Calculated entropy at 298 K and shear modulus of crystals of three elements

The table lists the entropy at 298 K and shear modulus of 17 crystals of three elements. All values were calculated with PET-OMAD-S in UPET.

| crystal | structure | entropy at 298 K (J/(K·mol of atoms)) | shear modulus (GPa) |
|---|---|---|---|
| ZrSnS4 | I-4 | 36 | 6.2 |
| Sr2CuO3 | Immm | 25 | 57.2 |
| Be4Te3S | P-43m | 24 | 41.7 |
| AlGaNi2 | Heusler | 31 | 42.8 |
| Sc2NiPd | Heusler | 37 | 39.9 |
| Mg4TlAg3 | Im-3m | 41 | 21.2 |
| Ga3InN4 | Cm | 19 | 81.0 |
| ScAl3N4 | Cm | 12 | 77.7 |
| NiCuSb2 | P-3m1 | 38 | 40.4 |
| CdGeO3 | R-3 | 20 | 52.8 |
| Y2Si2O7 | C2/m | 17 | 59.3 |
| Zn3CdS4 | Cm | 31 | 28.1 |
| LuTi3H8 | Pm-3m | 11 | 35.5 |
| CaPb3Se4 | Pm-3m | 48 | 23.7 |
| B2PN | P3m1 | 9 | 161.4 |
| Y2ZnHg | Heusler | 46 | 28.8 |
| Ta2NbN3 | P-6m2 | 18 | 196.0 |

There is a trend. A higher entropy at 298 K tends to go with a lower shear modulus. Not every pair follows the trend. Take Sr2CuO3 and LuTi3H8, with an entropy at 298 K of 25 J/(K·mol of atoms) and 11 J/(K·mol of atoms). The shear modulus values are 57.2 GPa and 35.5 GPa. So the shear modulus of Sr2CuO3 is higher, against the trend. The tendency fails for Y2ZnHg and ZrSnS4 too. For Y2ZnHg, the entropy at 298 K is 46 J/(K·mol of atoms). For ZrSnS4, it is 36 J/(K·mol of atoms). So Y2ZnHg has the higher entropy at 298 K. But the shear modulus of Y2ZnHg is 28.8 GPa, and that of ZrSnS4 is 6.2 GPa. The shear modulus of Y2ZnHg is therefore higher.